Calculated with r2SCAN in GPAW 26.7.0, the elastic constant C44 and transverse speed of sound of 9 crystals that contain bromine are collected in the table below.

```
crystal	structure	C44 (GPa)	transverse speed of sound (km/s)
AgBr	rock salt	7.33	1.26
NaBr	rock salt	10.80	2.05
Cs2AgAsBr6	Fm-3m	10.94	1.60
Cs2IBr	Heusler	5.12	1.23
Mg4AsBr3Cl2	P-62m	18.64	2.01
Cs2InAgBr6	Fm-3m	10.48	1.54
HfTiBr6	Fm-3m	12.66	2.23
Cs2BrCl	Heusler	7.67	1.50
CsCdBr3	cubic perovskite	12.57	1.74
```

Where elastic constant C44 is higher, transverse speed of sound is usually higher too. Against the tendency, CsCdBr3 shows a higher elastic constant C44 than NaBr (12.57 GPa vs. 10.80 GPa), while its transverse speed of sound is lower (1.74 km/s vs. 2.05 km/s). Splitting the table, the 5 crystals that contain caesium average 1.52 km/s in transverse speed of sound, while the remaining ones average 1.89 km/s. The highest transverse speed of sound in the table belongs to HfTiBr6 (2.23 km/s), the lowest to Cs2IBr (1.23 km/s). Similar elastic constant C44 does not guarantee similar transverse speed of sound: HfTiBr6 (12.66 GPa, 2.23 km/s) and CsCdBr3 (12.57 GPa, 1.74 km/s) are a case in point.

Some of these crystals exist only on paper, and calculations like these do not tell which ones can be made.